## Table of distance to the site's neighbours and change in volume per atom for point defects in crystals that contain tellurium

The table below gives the distance to the site's neighbours and change in volume per atom of 13 point defects in crystals that contain tellurium, all calculated with r2SCAN+rVV10 in the unnamed code.

| crystal | crystal structure | defect | mean distance to neighbours (Å) | change in volume (%) |
|---|---|---|---|---|
| SnBiSbTe4 | C2/m | Ag-doped, cell of 42 atoms | 3.03 | -2.04 |
| ReMo3Te8 | Pmm2 | 6.25% Sb | 2.75 | -1.48 |
| WMoTe4 | P-6m2 | Sb-doped, cell of 24 atoms | 2.73 | -1.44 |
| W3MoTe8 | P-6m2 | 4.17% As | 2.52 | -1.37 |
| WMo3Te5S3 | Cm | P-doped, cell of 24 atoms | 2.38 | -0.98 |
| WMo3Te7Se | P3m1 | 4.76% Sb | 2.77 | -0.53 |
| Cd2TeSe | P-4m2 | Ga-doped, cell of 32 atoms | 2.63 | -0.29 |
| GeSb4Te6S | P-3m1 | Pb-doped, cell of 36 atoms | 3.18 | -0.09 |
| Cu3TeS3Cl | Cm | Se-doped, +0.5% biaxial strain in the (11-20) plane, cell of 32 atoms | 2.36 | 0.12 |
| MoTe2 | P6_3/mmc | Fe-doped, cell of 24 atoms | 2.67 | 0.14 |
| ZnCu2GeTe4 | I-4 | Al-doped, cell of 40 atoms | 2.64 | 0.85 |
| In3AgP2Te2 | P-4m2 | Pb-doped, cell of 32 atoms | 2.85 | 1.29 |
| Ag2HgGeTe3S | Cm | Cl-doped, cell of 32 atoms | 2.63 | 2.45 |

No consistent connection between the change in volume per atom and the distance to the site's neighbours can be seen among these crystals. In this table the largest change in volume per atom belongs to Cl-doped Ag2HgGeTe3S (2.45 %) and the smallest to Ag-doped SnBiSbTe4 (-2.04 %). Splitting the table gives a mean change in volume per atom of 1.07 % for the 3 crystals that contain germanium and of -0.66 % for all others.